## Results for crystals that contain nitrogen: mean nearest-neighbour distance and density

This table covers 10 crystals that contain nitrogen. The mean nearest-neighbour distance and density shown for each were computed with MS2, and the runs were done in GPAW.

<table>
<tr><th>crystal</th><th>mean nearest-neighbour distance (Å)</th><th>density (g/cm³)</th></tr>
<tr><td>BC2N (P222_1)</td><td>1.55</td><td>3.49</td></tr>
<tr><td>Ge3N4 (Fd-3m)</td><td>1.93</td><td>6.51</td></tr>
<tr><td>ScAl2InN4 (P4mm)</td><td>2.02</td><td>5.43</td></tr>
<tr><td>Al2Ga3InP3N3 (P31m)</td><td>2.10</td><td>4.40</td></tr>
<tr><td>Ga3AlN4 (Pm-3m)</td><td>2.10</td><td>6.55</td></tr>
<tr><td>Hf3N4 (Fd-3m)</td><td>2.11</td><td>10.68</td></tr>
<tr><td>TaN (WC type)</td><td>2.22</td><td>15.17</td></tr>
<tr><td>Hf3CN2 (P-3m1)</td><td>2.27</td><td>13.53</td></tr>
<tr><td>InN (rock salt)</td><td>2.32</td><td>8.55</td></tr>
<tr><td>LaN (rock salt)</td><td>2.64</td><td>6.91</td></tr>
</table>

- Of all the crystals listed, LaN has the largest mean nearest-neighbour distance (2.64 Å) and BC2N the smallest (1.55 Å).
- There is a tendency for the density and the mean nearest-neighbour distance to rise together, so a higher density usually comes with a larger mean nearest-neighbour distance.
- Compare TaN and LaN. The density is higher for TaN (15.17 g/cm³ against 6.91 g/cm³), but the mean nearest-neighbour distance of TaN is smaller (2.22 Å against 2.64 Å), contrary to the trend.
- A second exception is Ge3N4 against Al2Ga3InP3N3: Ge3N4 has the higher density (6.51 g/cm³ against 4.40 g/cm³), yet its mean nearest-neighbour distance of 1.93 Å is smaller than the 2.10 Å of Al2Ga3InP3N3.